Calculated values for crystals of two elements, minimum direct gaps

This memo covers 10 crystals of two elements. Their minimum direct gaps come from PBE+D4 calculations run in CP2K 2026.2 and are given in the table that follows. Before these calculations, all structures had been relaxed with PBE+D3(BJ). Unlike the other columns, the mean atomic mass needs no calculation, since the formula alone determines it.

```
crystal,mean atomic mass (u),minimum direct gap (eV)
Tl2O (R-3m),141.6,0.360
GaSe (R3m),74.3,0.735
GaSe (P6_3/mmc),74.3,0.781
GaTe (C2/m),98.7,0.781
GaS (P6_3mc),50.9,1.487
Sb2O3 (Pccn),58.3,1.888
P2O3 (Pccn),22.0,1.954
Bi2O3 (Pccn),93.2,2.129
As2O3 (Pccn),39.6,2.924
AlCl3 (C2/m),33.3,5.132
```

Sorting by minimum direct gap and by mean atomic mass gives broadly opposite orders, since crystals with a larger minimum direct gap tend to have a lower mean atomic mass. When Bi2O3 and GaS are compared, the tendency is reversed: Bi2O3 has the larger minimum direct gap, 2.129 eV against 1.487 eV, yet its mean atomic mass is higher, 93.2 u against 50.9 u. Take P2O3 1.954 eV, As2O3 2.924 eV, Sb2O3 1.888 eV, Bi2O3 2.129 eV. One element steps down its group each time, but the minimum direct gap shows no steady trend. The largest minimum direct gap in the table belongs to AlCl3, and the smallest minimum direct gap belongs to Tl2O. Group the rows into the 4 crystals that contain gallium and the rest. The first group has a mean minimum direct gap of 0.946 eV, the second a mean of 2.398 eV.